The table covers 12 crystals that contain indium. Their Debye temperature and minimum optical phonon frequency were not measured but calculated, using PBEsol as implemented in VASP.

<table>
<tr><th>crystal</th><th>structure</th><th>elastic Debye temperature (K)</th><th>min. optical phonon at Γ (cm⁻¹)</th></tr>
<tr><td>LiInSe2</td><td>P3m1</td><td>180.51</td><td>38.4</td></tr>
<tr><td>AlIn2Sb2As</td><td>I-4m2</td><td>232.12</td><td>45.1</td></tr>
<tr><td>AlGaIn2Sb3As</td><td>Amm2</td><td>233.16</td><td>31.6</td></tr>
<tr><td>CsInS2</td><td>R-3m</td><td>236.29</td><td>56.2</td></tr>
<tr><td>Ga5InSb6</td><td>P3m1</td><td>238.19</td><td>24.3</td></tr>
<tr><td>AlIn4As3P2</td><td>C2</td><td>281.58</td><td>62.5</td></tr>
<tr><td>GaIn4P5</td><td>Imm2</td><td>314.97</td><td>56.1</td></tr>
<tr><td>YGaIn2N4</td><td>Pm</td><td>376.19</td><td>83.0</td></tr>
<tr><td>ScAl2InS6</td><td>R3</td><td>416.69</td><td>94.8</td></tr>
<tr><td>Ga3InN4</td><td>P-4m2</td><td>531.24</td><td>106.3</td></tr>
<tr><td>YScInN3</td><td>C2/m</td><td>587.87</td><td>119.6</td></tr>
<tr><td>Al2GaInN4</td><td>P2/m</td><td>738.59</td><td>131.9</td></tr>
</table>

The Debye temperature ranged from 180.51 K for LiInSe2 to 738.59 K for Al2GaInN4. A higher Debye temperature tended to go with a higher minimum optical phonon frequency in this table. Not every pair followed it. Ga5InSb6 had a higher Debye temperature than AlIn2Sb2As (238.19 K against 232.12 K), but a minimum optical phonon frequency of 24.3 cm⁻¹, which was lower than the 45.1 cm⁻¹ of AlIn2Sb2As.